Band gaps of crystals of space group P3m1

Listed below are the band gaps of 8 crystals of space group P3m1, as calculated with PBEsol+D3(BJ)+SOC in GPAW 26.7.0. These calculations start from structures that had already been relaxed with PBEsol. Mean atomic masses are derived from the formulas and do not come from the calculations.

| crystal | mean atomic mass (u) | band gap (eV) |
|---|---|---|
| ZnSiN2 | 30 | 0.75 |
| InAlN2 | 42 | 0.91 |
| GaInN2 | 53 | 0.31 |
| Zn4SeS3 | 55 | 1.43 |
| Mg2Zn2Se3S | 56 | 1.66 |
| Zn2SeS | 60 | 1.27 |
| ZnCdSe2 | 84 | 0.51 |
| Cd3TeSeS | 96 | 0.00 |

Knowing the mean atomic mass of a crystal here says little about its band gap. For the crystals that contain zinc, 5 in number, the mean band gap is 1.12 eV. The rest come to 0.41 eV. The largest band gap in the table belongs to Mg2Zn2Se3S, at 1.66 eV, and the smallest to Cd3TeSeS, at 0.00 eV.